### The work function and density of states near the Fermi level of films with (110) faces that contain iridium

Calculations with PBEsol in VASP provide the work function and density of states near the Fermi level of 11 films with (110) faces that contain iridium, which are set out in the table below.

<table>
<tr><th>crystal</th><th>crystal structure</th><th>film</th><th>work function (eV)</th><th>DOS within 0.2 eV of the Fermi level (states/eV per atom)</th></tr>
<tr><td>AlCuPtIr(110)</td><td>–</td><td>8 Å, Pt at the surface</td><td>5.2</td><td>0.65</td></tr>
<tr><td>Al3Pt2Ir5(110)</td><td>–</td><td>11 Å, Pt at the surface</td><td>5.7</td><td>0.55</td></tr>
<tr><td>CdCoIrSi(110)</td><td>P4mm</td><td>8.0 Å</td><td>4.8</td><td>0.71</td></tr>
<tr><td>LaIrP(110)</td><td>I4_1md</td><td>5.8 Å</td><td>3.3</td><td>0.48</td></tr>
<tr><td>Al13Co6Ni3Pt2Ir6(110)</td><td>–</td><td>8 Å, Pt at the surface</td><td>4.9</td><td>0.66</td></tr>
<tr><td>Al3CoPtIr(110)</td><td>P4mm</td><td>6.1 Å</td><td>5.0</td><td>0.73</td></tr>
<tr><td>MgIr2Si(110)</td><td>Heusler</td><td>8.4 Å</td><td>4.5</td><td>0.49</td></tr>
<tr><td>HfCoIrSi2(110)</td><td>Cmme</td><td>9.5 Å</td><td>4.8</td><td>0.60</td></tr>
<tr><td>TaAlCuIr(110)</td><td>–</td><td>8 Å, Ta at the surface</td><td>4.4</td><td>0.64</td></tr>
<tr><td>AlIr(110)</td><td>–</td><td>11 Å, Al at the surface</td><td>5.1</td><td>0.32</td></tr>
<tr><td>NiIrSiGe(110)</td><td>Pmm2</td><td>4.5 Å</td><td>5.0</td><td>0.65</td></tr>
</table>

Within this set, Al3Pt2Ir5(110) has the largest work function, at 5.7 eV, whereas LaIrP(110) has the smallest work function, at 3.3 eV. No clear relation between the work function and the density of states near the Fermi level emerges from these results. The 4 crystals that contain platinum have a mean work function of 5.2 eV, while the remaining ones have a mean of 4.6 eV.